Basal-plane product of resistivity and mean free path and elastic constant C13 of crystals that contain germanium

For 14 crystals that contain germanium, r2SCAN calculations in the unnamed code yield the basal-plane product of resistivity and mean free path and elastic constant C13 shown in the table.

```
crystal             basal-plane product of resistivity and mean free path (×10⁻¹⁶ Ω m²)  C13 (GPa)
W2SiGe (P-6m2)                                                                     24.9        191
IrRuSiGe (P4mm)                                                                    10.6        183
Mo2GeC (P-6m2)                                                                     19.9        176
TaRuGe (P4/nmm)                                                                    11.4        171
Ru2SiGe (P4/mmm)                                                                   14.7        145
TiRuGe (P4/nmm)                                                                    20.2        107
TaWSi2Ge2 (P4/mmm)                                                                 17.9         96
WSiGe (P4/nmm)                                                                     56.2         93
WMoSi2Ge2 (P4mm)                                                                   63.5         90
WMoSi2Ge2 (P4/mmm)                                                                 60.0         90
MoSiGe (P4/nmm)                                                                    69.2         87
VSiGe (P4/nmm)                                                                     11.3         81
HfNbGe2 (P4/mmm)                                                                   14.5         45
NaZnGe (P4/nmm)                                                                    12.7         31
```

The table shows no clear relation between the basal-plane product of resistivity and mean free path and the elastic constant C13. TaRuGe and VSiGe have nearly the same basal-plane product of resistivity and mean free path, 11.4 ×10⁻¹⁶ Ω m² and 11.3 ×10⁻¹⁶ Ω m², but clearly different elastic constants C13, 171 GPa and 81 GPa.